# Single layers: band gap and ionisation energy

The band gap and ionisation energy in the following table were computed in the unnamed plane-wave code with r2SCAN+D3(BJ), for 8 single layers.

```
crystal   band gap (eV)  ionisation energy (eV)
LiHO              4.727                     5.4
PbF4              3.503                    11.1
ZnH2O2            2.941                     4.0
MgPSe3            2.481                     6.2
V2Pd3S8           1.990                     7.1
Bi5SbTe9          1.135                     5.4
Zr2HfSe6          0.883                     6.0
Sn3TeSe8          0.578                     5.7
```

Comparing the band gap with the ionisation energy, there is no clear relation between them for this set of crystals. The ionisation energy ranges from 4.0 eV for ZnH2O2 to 11.1 eV for PbF4.